The table below lists the volume per atom and density of 9 crystals that contain gallium, as calculated with RPBE+D3(BJ) in VASP. Unlike the other columns, the mean atomic mass was not calculated but derived from the formula.

| crystal | structure | mean atomic mass (u) | volume per atom (Å³) | density (g/cm³) |
|---|---|---|---|---|
| GaSb | zinc blende | 95.74 | 25.7 | 6.19 |
| GaAs | zinc blende | 72.32 | 20.8 | 5.78 |
| Ga4S | Pm-3m | 62.19 | 23.0 | 4.50 |
| GaP | zinc blende | 50.35 | 18.6 | 4.51 |
| GaF | CsCl type | 44.36 | 13.9 | 5.31 |
| GaF | zinc blende | 44.36 | 24.3 | 3.04 |
| GaN | rock salt | 41.87 | 8.9 | 7.83 |
| GaN | zinc blende | 41.87 | 10.8 | 6.42 |
| GaN | wurtzite | 41.87 | 10.8 | 6.43 |

On the whole, volume per atom and mean atomic mass move in the same direction across the table, although individual crystals depart from this. The comparison of GaF (zinc blende) with GaAs runs against this tendency. Although the volume per atom of GaF (zinc blende) is larger, at 24.3 Å³ compared with 20.8 Å³, its mean atomic mass of 44.36 u is lower than the 72.32 u of GaAs.